Calculated electron affinity, ionisation energy and energy above the bulk of sheets that contain zirconium

The table below lists the electron affinity, ionisation energy and energy above the bulk of 8 sheets that contain zirconium. All values were calculated with optB88-vdW in CP2K.

| crystal | form | electron affinity (eV) | ionisation energy (eV) | energy above the bulk (J/m²) |
|---|---|---|---|---|
| ZrIN | 2 layers | 4.70 | 5.4 | 0.324 |
| Zr2HfTiSe8 | 2 layers | 5.52 | 5.7 | 0.402 |
| ZrHfSe2S2 | single layer | 5.30 | 6.1 | 0.373 |
| Zr2PtSnS8 | single layer | 5.66 | 6.6 | 0.432 |
| ZrHfS4 | 3 layers | 5.70 | 6.8 | 0.424 |
| ZrHf2S6 | single layer | 5.50 | 6.8 | 0.393 |
| ZrSnS4 | 2 layers | 6.69 | 6.8 | 0.424 |
| ZrNCl | single layer | 5.10 | 7.0 | 0.319 |

Crystals with a higher energy above the bulk tend to have a larger electron affinity as well. The tendency does not hold for Zr2PtSnS8 compared with ZrSnS4. With 0.432 J/m² its energy above the bulk is higher than the 0.424 J/m² of ZrSnS4, while its electron affinity of 5.66 eV is smaller than 6.69 eV. The highest energy above the bulk in this set belongs to Zr2PtSnS8 (0.432 J/m²) and the lowest to ZrNCl (0.319 J/m²).